The following table gives the calculated density and lattice parameter a for each of 19 crystals of the NiAs type. All values were obtained with r2SCAN in the unnamed plane-wave code.

```json
[
  {"crystal": "LaTe", "density (g/cm³)": 6.31, "a (Å)": 4.497},
  {"crystal": "LaAs", "density (g/cm³)": 5.79, "a (Å)": 4.321},
  {"crystal": "CdTe", "density (g/cm³)": 7.00, "a (Å)": 4.308},
  {"crystal": "PtSb", "density (g/cm³)": 12.58, "a (Å)": 4.184},
  {"crystal": "LaS", "density (g/cm³)": 5.40, "a (Å)": 4.060},
  {"crystal": "ZnTe", "density (g/cm³)": 6.76, "a (Å)": 4.053},
  {"crystal": "NbCu", "density (g/cm³)": 7.96, "a (Å)": 4.011},
  {"crystal": "NiSb", "density (g/cm³)": 8.75, "a (Å)": 3.929},
  {"crystal": "CoTe", "density (g/cm³)": 8.98, "a (Å)": 3.866},
  {"crystal": "PdGe", "density (g/cm³)": 8.83, "a (Å)": 3.688},
  {"crystal": "LuS", "density (g/cm³)": 8.72, "a (Å)": 3.665},
  {"crystal": "CoAs", "density (g/cm³)": 8.26, "a (Å)": 3.531},
  {"crystal": "CoSe", "density (g/cm³)": 7.96, "a (Å)": 3.530},
  {"crystal": "LaH", "density (g/cm³)": 6.38, "a (Å)": 3.510},
  {"crystal": "NbSe", "density (g/cm³)": 8.00, "a (Å)": 3.433},
  {"crystal": "NiS", "density (g/cm³)": 5.72, "a (Å)": 3.415},
  {"crystal": "VS", "density (g/cm³)": 5.21, "a (Å)": 3.176},
  {"crystal": "WN", "density (g/cm³)": 16.13, "a (Å)": 2.865},
  {"crystal": "AlCu", "density (g/cm³)": 5.68, "a (Å)": 2.741}
]
```

The density is highest for WN, which reaches 16.13 g/cm³, and lowest for VS, which has 5.21 g/cm³. In this table, the lattice parameter a and the density show no clear relation to each other. For the 4 crystals that contain lanthanum, the mean density amounts to 5.97 g/cm³, compared with 8.44 g/cm³ for the remainder of the table.